# Computed bulk modulus and minimum optical phonon frequency of crystals of four elements

The table lists bulk modulus and minimum optical phonon frequency for 15 crystals of four elements. I calculated every value with PBEsol, running VASP 6.6.1.

\begin{tabular}{lrr}
\hline
crystal & bulk modulus (GPa) & min. optical phonon at Γ (cm⁻¹) \\
\hline
Li2GaInO4 (P2/m) & 116.07 & 39 \\
Mg3HgTe2S2 (P3m1) & 43.80 & 21 \\
MgAlInO4 (R3m) & 167.17 & 118 \\
ScAlIn2N4 (Pm) & 150.51 & 90 \\
AlIn3Sb2P2 (R3m) & 53.87 & 27 \\
Li2ScBiS4 (C2/m) & 50.53 & 76 \\
LaYSi2O7 (C2) & 127.66 & 68 \\
Zr2NbCN2 (P3m1) & 277.75 & 143 \\
Ga3InSbAs3 (Amm2) & 58.80 & 43 \\
MgZnHg3Te5 (Imm2) & 41.86 & 19 \\
YAl2GaN4 (P-42m) & 165.27 & 169 \\
K2SrSb2O7 (I4/mmm) & 94.28 & 94 \\
CaYPS (P4/mmm) & 76.21 & 119 \\
MgZrGaRu (F-43m) & 131.56 & 119 \\
BeCd2HgSe4 (Pmm2) & 55.50 & 26 \\
\hline
\end{tabular}

On the whole, the minimum optical phonon frequency rises with the bulk modulus in this table. Against this, ScAlIn2N4 has a higher bulk modulus than CaYPS (150.51 GPa against 76.21 GPa), while its minimum optical phonon frequency is lower: 90 cm⁻¹ against 119 cm⁻¹. YAl2GaN4 has the highest minimum optical phonon frequency in the table, at 169 cm⁻¹, and MgZnHg3Te5 the lowest, at 19 cm⁻¹.

One caveat: calculations like these can't show that every crystal here can be made, and some exist only on paper.